With PBEsol in GPAW 26.7.0, the substitution energy and change in volume per atom were calculated for 11 point defects in crystals that contain gold. The results are listed in the table.

```
crystal,crystal structure,defect,substitution energy (eV),change in volume (%)
ScAuSi,P-6m2,"In-doped, cell of 24 atoms",1.96,1.532
Na3AuS2,R-3c,"Zn-doped, cell of 24 atoms",1.46,1.624
Li2GaAu,F-43m,"Si-doped, cell of 32 atoms",0.09,-0.785
ZrAu2,I4/mmm,"Cd-doped, cell of 27 atoms",1.20,0.583
YScGaAu,P-43m,"La-doped, cell of 32 atoms",0.47,1.149
Ti2CoAuGe2,Pmn2_1,"Ag-doped, cell of 24 atoms",0.47,-0.211
AuSb2,Pa-3,"Bi-doped, cell of 24 atoms",0.10,0.683
CuAu3,Cu3Au type,"Pt-doped, cell of 32 atoms",0.36,0.656
LuInAu2,Heusler,"Al-doped, cell of 32 atoms",-0.22,-0.741
Au,fcc,"Ag-doped, cell of 27 atoms",-0.19,-0.154
GaInAu,half-Heusler,"Pb-doped, cell of 24 atoms",0.47,1.156
```

Crystals with a higher substitution energy mostly have a larger change in volume per atom as well. This is a tendency, not a strict rule. Ag-doped Ti2CoAuGe2 is an exception. Its substitution energy is higher than that of Bi-doped AuSb2 (0.47 eV against 0.10 eV). Yet its change in volume per atom, -0.211 %, is smaller than that of Bi-doped AuSb2, 0.683 %. The substitution energy ranges from -0.22 eV for Al-doped LuInAu2 to 1.96 eV for In-doped ScAuSi. The defects are neutral. Their energies are given for atoms exchanged with the pure elements.